Band gaps for a set of crystals of space group P6_3/mmc

Below are calculated values of band gaps for 10 crystals of space group P6_3/mmc. The calculations used revPBE in FLEUR MaX-R8.1. PBE was used for the preceding structure relaxation. The column of mean atomic mass comes from the formula, not from the calculations.

| crystal | mean atomic mass (u) | band gap (eV) |
|---|---|---|
| BaAuBi | 181.09 | 0.000 |
| NaS | 27.52 | 1.328 |
| NaNbS2 | 45.00 | 0.668 |
| TiZn2 | 59.54 | 0.000 |
| NaNbSe2 | 68.46 | 0.538 |
| NaNbO2 | 36.97 | 1.458 |
| CrSb | 86.88 | 0.000 |
| Si | 28.09 | 0.505 |
| InCoNi | 77.48 | 0.000 |
| ScHf3 | 145.11 | 0.000 |

Along NaNbO2 1.458 eV, NaNbS2 0.668 eV, NaNbSe2 0.538 eV, only one element changes, each time to the next one down its group. The band gap drops with each step. The band gap tends to fall as the mean atomic mass rises. Some crystals do not follow this. NaNbS2 and Si do not fit the tendency. The mean atomic mass is 45.00 u for NaNbS2 and 28.09 u for Si. The band gap is 0.668 eV for NaNbS2 and 0.505 eV for Si, so the band gap of NaNbS2 is larger. Split the table into the 4 crystals that contain sodium and the rest. The mean band gap is 0.998 eV for the first group and 0.084 eV for the second.